## Calculated maximum atomic spin moment and degree of spin polarisation near the Fermi level of crystals that contain iron

For 20 crystals that contain iron, the table gives the maximum atomic spin moment and degree of spin polarisation near the Fermi level as calculated with PBE. The calculations were run in FLEUR. The calculations describe the crystals as given, but they do not establish that all of them can be made. Some have so far existed only on paper.

| crystal | structure | max. spin moment of an atom (μB) | degree of spin polarisation (%) |
|---|---|---|---|
| Ba2FeMoO6 | Fm-3m | 3.740 | 100.0 |
| MnFePt2 | Pmmm | 3.637 | 39.3 |
| MnFeNi6 | Fm-3m | 3.248 | 39.1 |
| FePdPt | P3m1 | 3.055 | 52.5 |
| Fe2Ni5Pt | Pmmm | 2.988 | 57.2 |
| FeRu2Si | Heusler | 2.955 | 56.9 |
| FeCoNiPb | F-43m | 2.948 | 65.2 |
| FePt | R-3m | 2.945 | 53.9 |
| MnFe3Ni4 | I4/mmm | 2.943 | 25.9 |
| Fe3Pd2 | I4/mmm | 2.906 | 50.5 |
| Fe4Co3Pt | Cmmm | 2.861 | 69.0 |
| Fe4CoNi4Pt | Pm | 2.836 | 53.0 |
| FeNi3 | Pmmn | 2.829 | 62.6 |
| FeNi2 | Cmmm | 2.782 | 61.4 |
| FeCoNi2 | I-4m2 | 2.710 | 68.0 |
| MnFe2Ni3 | P4/mmm | 2.683 | 6.2 |
| FeAuIr6 | P4/mmm | 2.608 | 29.8 |
| FePt3B2 | Fmm2 | 2.557 | 43.2 |
| FeGe | P6/mmm | 1.439 | 48.0 |
| FeCoB2 | Pmc2_1 | 1.145 | 60.8 |

There is no clear connection here between the degree of spin polarisation near the Fermi level and the maximum atomic spin moment. For FeNi2 the degree of spin polarisation near the Fermi level is 61.4 %, and for FeCoB2 it is 60.8 %, which is almost the same. The maximum atomic spin moment, on the other hand, is 2.782 μB for FeNi2 and 1.145 μB for FeCoB2.